# Computed formation energy and Fermi velocity for crystals of two elements

The following table presents calculated values of the formation energy and Fermi velocity for 18 crystals of two elements. The calculations were performed in GPAW with PBE+D3.

<table>
<tr><th>crystal</th><th>formation energy (eV/atom)</th><th>mean Fermi velocity (×10⁵ m/s)</th></tr>
<tr><td>CdAg (CsCl type)</td><td>-0.1548</td><td>14.444</td></tr>
<tr><td>LiPb (CsCl type)</td><td>-0.3024</td><td>14.167</td></tr>
<tr><td>ZnAg (CsCl type)</td><td>-0.1430</td><td>14.054</td></tr>
<tr><td>AuSn (R-3m)</td><td>-0.1601</td><td>13.389</td></tr>
<tr><td>LiHg (CsCl type)</td><td>-0.4099</td><td>12.100</td></tr>
<tr><td>AuSn (NiAs type)</td><td>-0.1405</td><td>11.469</td></tr>
<tr><td>LiAg2 (P-3m1)</td><td>-0.1146</td><td>11.127</td></tr>
<tr><td>NaIn2 (I4/mmm)</td><td>-0.1698</td><td>9.175</td></tr>
<tr><td>InSe (rock salt)</td><td>-0.4671</td><td>8.447</td></tr>
<tr><td>CaHg (CsCl type)</td><td>-0.5566</td><td>7.835</td></tr>
<tr><td>InS (rock salt)</td><td>-0.5042</td><td>7.696</td></tr>
<tr><td>Na2H (CdI2 type)</td><td>-0.0590</td><td>7.619</td></tr>
<tr><td>BiSb (rock salt)</td><td>0.0397</td><td>6.783</td></tr>
<tr><td>Li2H (CdI2 type)</td><td>-0.2683</td><td>6.766</td></tr>
<tr><td>BaHg (CsCl type)</td><td>-0.4953</td><td>6.656</td></tr>
<tr><td>SnC (NiAs type)</td><td>1.3806</td><td>6.288</td></tr>
<tr><td>BiSb (zinc blende)</td><td>0.3020</td><td>5.327</td></tr>
<tr><td>CdSe (rock salt)</td><td>-0.5339</td><td>4.217</td></tr>
</table>

The Fermi velocity ranges from 4.217 ×10⁵ m/s for CdSe to 14.444 ×10⁵ m/s for CdAg. For the crystals considered here, the formation energy and the Fermi velocity vary largely independently of each other. Separating the 3 crystals that contain silver from the remainder gives mean values of the Fermi velocity of 13.208 ×10⁵ m/s and 8.529 ×10⁵ m/s, respectively.